This table holds the Young's modulus and elastic constant C44 that I calculated for 12 crystals of space group P3m1 that contain oxygen. The calculations were done with CHGNet 0.3.0 in the chgnet package.

```
crystal    Young's modulus (GPa)  C44 (GPa)
ZrHfGeO6                  183.33     145.12
Mg5CoO6                    86.41      35.95
MgCoO2                     77.97      30.56
MgZn4CdO6                  81.74      26.47
MgZn2O3                    83.72      23.95
Cd5CoO6                    61.41      22.41
MgCuO2                     51.38      20.40
MgCo2O3                    60.53      18.99
MgCdCo4O6                  53.26      16.49
MgCd2O3                    39.16       9.95
CsYWMoO8                   20.30       6.15
FeCuSO                     13.90       3.91
```

Crystals with a higher elastic constant C44 mostly have a higher Young's modulus as well. MgCoO2 and MgZn2O3 are an exception. MgCoO2 has the higher elastic constant C44 (30.56 GPa against 23.95 GPa). Yet its Young's modulus is lower, at 77.97 GPa against 83.72 GPa. Of all the crystals, ZrHfGeO6 has the highest Young's modulus, at 183.33 GPa, and FeCuSO has the lowest, at 13.90 GPa.